The table below lists the outward shift of the neighbours, density of states near the Fermi level and maximum shift of a host atom of 9 tantalum vacancies in crystals that contain carbon, all calculated with r2SCAN in the unnamed plane-wave code.

```
crystal   crystal structure                                              defect  mean outward shift of neighbours (Å)  DOS within 0.4 eV of the Fermi level (states/eV per atom)  max. shift of a host atom (Å)
ZrTa2C3               P-3m1                        Ta vacancy, cell of 23 atoms                                 0.074                                                        0.2                          0.082
Ta5NbC3                  Cm          Ta vacancy (site 2 of 5), cell of 35 atoms                                 0.065                                                        0.4                          0.089
Ta3Nb2C5               R-3m          Ta vacancy (site 1 of 2), cell of 39 atoms                                 0.051                                                        0.3                          0.113
ZrTa3C4              P2_1/m          Ta vacancy (site 2 of 3), cell of 31 atoms                                 0.081                                                        0.2                          0.123
ZrTaC2                 R-3m                        Ta vacancy, cell of 27 atoms                                 0.122                                                        0.2                          0.131
TaVC2                  R-3m                        Ta vacancy, cell of 27 atoms                                 0.014                                                        0.4                          0.159
Ta2WMoC4               Amm2          Ta vacancy (site 1 of 2), cell of 23 atoms                                 0.125                                                        0.4                          0.172
Ta4GeC3               P-43m                        Ta vacancy, cell of 63 atoms                                 0.195                                                        0.4                          0.363
Ta2CN                  P3m1  Ta vacancy (next to 3 C and 1 N), cell of 35 atoms                                 0.198                                                        0.4                          0.642
```

The maximum shift of a host atom and the outward shift of the neighbours broadly go together: where the maximum shift of a host atom is larger, the outward shift of the neighbours is usually larger as well. A counterexample is provided by the Ta vacancy in TaVC2 and the Ta vacancy in ZrTa2C3. With a maximum shift of a host atom of 0.159 Å, the Ta vacancy in TaVC2 lies above the Ta vacancy in ZrTa2C3 at 0.082 Å, but its outward shift of the neighbours, at 0.014 Å, is smaller than the 0.074 Å found for the Ta vacancy in ZrTa2C3. The outward shift of the neighbours is largest for the Ta vacancy in Ta2CN (0.198 Å) and smallest for the Ta vacancy in TaVC2 (0.014 Å).